The following table contains calculated formation energy, density of states near the Fermi level and volume per atom for 17 crystals of space group P-6m2. The calculations used r2SCAN as implemented in the unnamed plane-wave code.

```
crystal    formation energy (eV/atom)  DOS within 0.2 eV of the Fermi level (states/eV per atom)  volume per atom (Å³)
Y6ZnAg                          -0.04                                                       0.96                27.306
In2AuSn                         -0.01                                                       0.44                24.695
TaNbSi2                          0.14                                                       0.81                20.741
ThLuAl6                         -0.42                                                       0.21                20.011
Au2PtIr                          0.27                                                       1.15                16.133
Zn3Pt                           -0.22                                                       0.34                14.485
Ir4SiGe                         -0.14                                                       0.46                13.984
NbAlWC                          -0.33                                                       0.37                13.825
TaAlMoC                         -0.40                                                       0.40                13.790
W2SiC                            0.02                                                       0.29                12.549
TaWN2                           -0.71                                                       0.41                10.471
Ta2Nb2VN5                       -1.30                                                       0.07                10.403
W3Mo2C5                         -0.23                                                       0.16                10.390
TaMo2CN2                        -0.70                                                       0.30                10.385
HfTi2NbN4                       -1.68                                                       0.41                10.342
W2MoN3                          -0.26                                                       0.53                10.182
TiW2CN2                         -0.87                                                       0.23                10.062
```

- Where the volume per atom is larger, the formation energy is mostly higher too.
- ThLuAl6 and W2SiC are one exception. ThLuAl6 has the larger volume per atom of the two, 20.011 Å³ compared with 12.549 Å³, while its formation energy, -0.42 eV/atom, is lower than that of W2SiC, 0.02 eV/atom.
- Y6ZnAg has the largest volume per atom in the table, 27.306 Å³. The smallest value, 10.062 Å³, belongs to TiW2CN2.